### Calculated band gaps of crystals that contain tin

The table below lists the band gaps of 14 crystals that contain tin, as calculated with HSE06 in the unnamed code. The calculations use structures that had previously been relaxed with PBE. The mean atomic mass is not a result of the calculations. It follows directly from the chemical formula.

| crystal | structure | mean atomic mass (u) | band gap (eV) |
|---|---|---|---|
| BaSnP2O8 | C2/m | 37.16 | 5.5 |
| Si2GeSn3C4 | P1 | 53.30 | 1.2 |
| SnSiO4 | Immm | 35.13 | 3.8 |
| SnPb4S5 | I4/mmm | 110.78 | 0.5 |
| ReSnS4 | Imma | 72.19 | 0.0 |
| MgSnO3 | R-3 | 38.20 | 4.2 |
| Ge3Sn3N8 | P-6 | 49.01 | 1.8 |
| Sn3As4 | P6_3/m | 93.69 | 0.0 |
| MgSnN2 | R3m | 42.76 | 0.6 |
| SiSn3Se8 | Pmmm | 84.67 | 0.0 |
| Ni3SnPbS2 | R-3m | 80.87 | 0.0 |
| Si4SnC5 | I-4m2 | 29.11 | 1.9 |
| CdSn4Te4Se | I4mm | 117.66 | 0.0 |
| MoSnS4 | Imma | 57.15 | 0.0 |

Among the crystals listed, 3 contain oxygen. Their band gap averages 4.5 eV, compared with 0.5 eV for the others. As a rule, though not always, the crystals whose mean atomic mass is higher are those whose band gap is smaller. Compare SnPb4S5 with ReSnS4. The mean atomic mass of SnPb4S5 is 110.78 u, that of ReSnS4 72.19 u, and yet the band gap of SnPb4S5 (0.5 eV) is larger than that of ReSnS4 (0.0 eV). A similar departure is seen with BaSnP2O8 and Si4SnC5. The mean atomic mass of BaSnP2O8 is higher than that of Si4SnC5, 37.16 u against 29.11 u, but its band gap, 5.5 eV, is larger than that of Si4SnC5, which is 1.9 eV.